A comparison of ionisation energy and layer spacing among sheets that contain copper

The entries of the following table give the ionisation energy and layer spacing of 6 sheets that contain copper, as computed with PBE+D3(BJ) in Quantum ESPRESSO 7.5.

| crystal | form | ionisation energy (eV) | layer spacing (Å) |
|---|---|---|---|
| Al2Cu2Bi2S3Cl8 | 2 layers | 6.19 | 11.6350 |
| CuI | parallel, I over Cu | 4.67 | 7.1358 |
| InCuP2Se6 | 2 layers | 5.63 | 6.4088 |
| InCuTe2 | 2 layers | 4.40 | 5.9660 |
| CuCl2 | 2 layers | 6.48 | 5.7780 |
| CuSiO3 | 2 layers | 5.99 | 4.9554 |

Comparing the layer spacing with the ionisation energy across the table reveals no clear trend. The ionisation energy ranges from 4.40 eV for InCuTe2 to 6.48 eV for CuCl2.